Data for sheets that contain iodine: in-plane Young's modulus and mean nearest-neighbour distance

The table below lists the in-plane Young's modulus and mean nearest-neighbour distance of 10 sheets that contain iodine, as calculated with PBEsol in the unnamed plane-wave code.

| crystal | in-plane Young's modulus (N/m) | mean nearest-neighbour distance (Å) |
|---|---|---|
| PbICl | 13.3 | 2.99 |
| Pb3I5Cl | 13.4 | 3.07 |
| PbI2 | 13.5 | 3.21 |
| Ba3ICl5 | 16.5 | 3.08 |
| Cd3ICl5 | 25.8 | 2.66 |
| BaIF | 38.7 | 2.93 |
| Ba3SrI4F4 | 40.4 | 2.86 |
| BaSrI2F2 | 42.3 | 2.82 |
| BaSr3I4F4 | 45.8 | 2.80 |
| SrIF | 50.2 | 2.78 |

- Crystals with a larger mean nearest-neighbour distance mostly have a lower in-plane Young's modulus.
- BaSrI2F2 and Cd3ICl5 run against this tendency. Although BaSrI2F2 has the larger mean nearest-neighbour distance (2.82 Å, compared with 2.66 Å for Cd3ICl5), its in-plane Young's modulus of 42.3 N/m is higher than the 25.8 N/m of Cd3ICl5.
- The smallest mean nearest-neighbour distance is obtained for Cd3ICl5, with 2.66 Å, and the largest for PbI2, with 3.21 Å.